The following table holds 11 crystals that contain palladium together with their formation energy and mean nearest-neighbour distance, all calculated by me with LDA in Quantum ESPRESSO 7.5.

| crystal | formation energy (eV/atom) | mean nearest-neighbour distance (Å) |
|---|---|---|
| MnPd3B2C2 (P-6m2) | 0.4537 | 1.92 |
| Fe2Ni2Pd3Ir (Pmmm) | 0.0096 | 2.57 |
| Co2PdPtO4 (C2/m) | -1.1671 | 1.89 |
| Pd9Re (P-6m2) | 0.0254 | 2.69 |
| PdS2 (Pa-3) | -0.4169 | 2.18 |
| In2Pd8Se (P4/mmm) | -0.4325 | 2.64 |
| Al3Pd5 (Cmmm) | -0.8721 | 2.56 |
| NiPdSi2 (Pmn2_1) | -0.5646 | 2.31 |
| PdPtSi2 (Pmn2_1) | -0.6944 | 2.41 |
| NiPd (R-3m) | 0.0847 | 2.56 |
| PdSb (NiAs type) | -0.4517 | 2.72 |

I looked for a connection between the formation energy and the mean nearest-neighbour distance but see none that is clear. I find the largest mean nearest-neighbour distance for PdSb (2.72 Å) and the smallest for Co2PdPtO4 (1.89 Å).

Calculations of this kind do not show whether all of these crystals can be made, and some exist only on paper.